Lattice parameter a and transverse speed of sound in a set of crystals of the Cu3Au type

The following table covers 9 crystals of the Cu3Au type. Their lattice parameter a and transverse speed of sound are not measured values but results of PBEsol calculations that I carried out with VASP.

| crystal | a (Å) | transverse speed of sound (km/s) |
|---|---|---|
| TiIr3 | 3.8345 | 3.19 |
| CuRu3 | 3.7356 | 3.14 |
| LaGe3 | 4.3780 | 2.54 |
| AlPd3 | 3.8484 | 2.51 |
| TaPt3 | 3.9509 | 1.99 |
| NaCd3 | 4.4498 | 1.41 |
| MnAu3 | 4.0399 | 1.27 |
| AlPb3 | 4.7960 | 0.96 |
| NaTl3 | 4.7651 | 0.95 |

Crystals with a higher transverse speed of sound mostly have a smaller lattice parameter a. Compared with TaPt3, LaGe3 has a higher transverse speed of sound, 2.54 km/s against 1.99 km/s. Its lattice parameter a, however, is larger: 4.3780 Å for LaGe3 and 3.9509 Å for TaPt3. At 4.7960 Å, the lattice parameter a of AlPb3 is the largest in the set. The smallest lattice parameter a belongs to CuRu3, with 3.7356 Å.